This table collects the calculated maximum shift of a host atom, maximum atomic spin moment, defect formation energy and outward shift of the neighbours of 8 point defects in crystals that contain cobalt. All values come from PBE calculations carried out in VASP 6.6.1.

```
crystal      crystal structure                                                      defect  max. shift of a host atom (Å)  max. spin moment of an atom (μB)  defect formation energy (eV)  mean outward shift of neighbours (Å)
Fe2Co3                  I4/mmm          Fe-on-Co antisite (14-fold site), cell of 25 atoms                           0.02                              2.73                        -0.112                                  0.00
FeCo                 CsCl type                         Co-on-Fe antisite, cell of 32 atoms                           0.03                              2.80                         0.460                                  0.02
Co2Cu2SbAs                P4mm  Cu vacancy (next to 4 As, 4 Co and 1 Sb), cell of 23 atoms                           0.04                              0.15                        -0.047                                 -0.02
AlCo                     P2_13                         Co-on-Al antisite, cell of 32 atoms                           0.08                              1.55                         2.283                                 -0.03
CoPdO2                    R-3m                                Co vacancy, cell of 27 atoms                           0.11                              0.20                         2.938                                  0.11
CoCu2SiS4                I-42m                                Si vacancy, cell of 31 atoms                           0.15                              2.06                         2.768                                  0.07
Zr4Co4BiSb3              P-43m                         Zr-on-Co antisite, cell of 24 atoms                           0.19                              1.16                         5.773                                  0.14
ZnCoO3                     R-3                                Co vacancy, cell of 39 atoms                           0.35                              0.99                         5.585                                  0.21
```

There is a general tendency for a higher defect formation energy to be accompanied by a larger outward shift of the neighbours. The Co-on-Al antisite in AlCo is an exception: its defect formation energy is higher than that of the Fe-on-Co antisite in Fe2Co3 (2.283 eV against -0.112 eV), yet its outward shift of the neighbours is smaller (-0.03 Å against 0.00 Å). Of the crystals listed, the Co vacancy in ZnCoO3 has the largest outward shift of the neighbours (0.21 Å) and the Co-on-Al antisite in AlCo the smallest outward shift of the neighbours (-0.03 Å). All defects are taken to be neutral, with energies referred to exchange of atoms with the pure elements.